# Calculated volume per atom, density and formation energy, crystals of space group C2/m

The table lists volume per atom, density and formation energy for 17 crystals of space group C2/m. We compute all values with PBEsol in VASP 6.6.1.

| crystal | volume per atom (Å³) | density (g/cm³) | formation energy (eV/atom) |
|---|---|---|---|
| CaBAs | 20.5 | 3.393 | 0.24 |
| Fe6Co4NiPt | 11.4 | 10.039 | 0.01 |
| W4Mo | 15.7 | 17.638 | 0.00 |
| Pd3Pt2 | 14.7 | 16.049 | −0.03 |
| Au2P3 | 18.6 | 8.713 | −0.13 |
| Ge4Te2SeS | 22.9 | 5.960 | −0.15 |
| Co2NiPtGe8 | 15.5 | 8.505 | −0.26 |
| Co2NiIrSi8 | 13.2 | 6.204 | −0.56 |
| Bi4N3F3 | 16.8 | 9.238 | −0.64 |
| SrHfNi4Si4 | 14.5 | 7.046 | −0.68 |
| TiNb2VSe8 | 20.4 | 6.208 | −0.76 |
| HfTi3Se8 | 21.6 | 6.117 | −1.05 |
| Cs3P2BrCl8 | 29.5 | 3.318 | −1.30 |
| Ba4Mg2P3Cl3 | 31.2 | 3.540 | −1.36 |
| K3LaY2Te6 | 35.4 | 4.683 | −1.41 |
| Pb2OF5 | 16.0 | 6.811 | −1.83 |
| Pr2Ta2O9 | 13.3 | 7.591 | −3.06 |

Among these crystals, K3LaY2Te6 shows the largest volume per atom (35.4 Å³), while Fe6Co4NiPt shows the smallest (11.4 Å³). We see a general tendency for a higher density to go with a smaller volume per atom.

Bi4N3F3 and Co2NiIrSi8 do not fit the tendency. With the higher density (9.238 g/cm³ against 6.204 g/cm³), Bi4N3F3 still has the larger volume per atom (16.8 Å³ against 13.2 Å³). The heavier atoms explain why Bi4N3F3 is denser than Co2NiIrSi8 despite its larger volume per atom. The mean atomic mass is 93.49 u for Bi4N3F3 and 49.45 u for Co2NiIrSi8, and density equals mean atomic mass over volume per atom. Mean volume per atom: 26.4 Å³ for the 3 crystals that contain phosphorus, 18.0 Å³ for all others. The calculations say nothing about whether all these crystals can be made. Some exist only on paper.